### Films that contain cobalt: work function, net spin moment per atom and density of states near the Fermi level

Listed below are 9 films that contain cobalt. Their work function, net spin moment per atom and density of states near the Fermi level were calculated in GPAW 26.7.0 with local orbitals with PBEsol.

```
crystal       crystal structure                    film  work function (eV)  net moment per atom (μB)  DOS within 0.2 eV of the Fermi level (states/eV per atom)
CoPt(111)                     –  8 Å, Pt at the surface                 5.6                       1.0                                                      0.908
CoRu(111)                     –  8 Å, Ru at the surface                 5.4                       0.5                                                      1.527
MnCo2Si(110)            Heusler                   7.9 Å                 4.9                       1.1                                                      0.691
CoSi2(110)               P4/mmm                   7.6 Å                 4.7                       0.0                                                      0.413
FeCoB2(010)              Pmc2_1                   3.9 Å                 4.7                       0.8                                                      0.926
CoRuSi2(100)               P2_1                   9.1 Å                 4.5                       0.0                                                      0.475
Co5Ir(010)                 Cmmm                   5.3 Å                 4.3                       1.7                                                      1.784
FeCo(100)                  Cmmm                   8.3 Å                 3.6                       2.2                                                      1.043
CoO(001)              rock salt                   6.2 Å                 3.4                       1.4                                                      1.697
```

Crystals with a higher density of states near the Fermi level mostly have a larger net spin moment per atom. An exception is CoRu(111): its density of states near the Fermi level is higher than that of MnCo2Si(110) (1.527 states/eV per atom against 0.691 states/eV per atom), yet its net spin moment per atom is smaller (0.5 μB against 1.1 μB). A further exception: although the density of states near the Fermi level of CoO(001) (1.697 states/eV per atom) is higher than that of FeCo(100) (1.043 states/eV per atom), the net spin moment per atom of CoO(001) (1.4 μB) is smaller than that of FeCo(100) (2.2 μB).